Below are lattice parameter a and density of 7 crystals of space group P-6m2 that contain iodine. None of the values is measured. They were computed in SIESTA 5.4.2 with LDA. Mean atomic mass comes from the chemical formula, not from the calculations.

```
crystal   a (Å)  density (g/cm³)  mean atomic mass (u)
WSbI       3.35             10.4                144.17
WAsI       3.36             10.3                128.55
WPI        3.33              9.6                113.90
WMoP2I2    3.35              8.3                 99.26
TaSbP2I2   3.79              6.6                103.08
NbSbP2I2   3.58              6.3                 88.40
Sr2IBr3    5.12              3.3                 90.31
```

Sr2IBr3 has the largest lattice parameter a in the table: 5.12 Å. WPI has the smallest: 3.33 Å. Sorting by lattice parameter a roughly reverses the order by density. The crystals with a larger lattice parameter a mostly show a lower density.

The trend fails for WSbI and WPI. By lattice parameter a, WSbI is ahead: 3.35 Å against 3.33 Å. By density, the result is higher for WSbI: 10.4 g/cm³ against 9.6 g/cm³. Along WPI 3.33 Å, WAsI 3.36 Å, WSbI 3.35 Å, one element moves down a group. The lattice parameter a neither rises nor falls all the way. The 4 crystals that contain tungsten have a mean lattice parameter a of 3.35 Å. The others average 4.16 Å.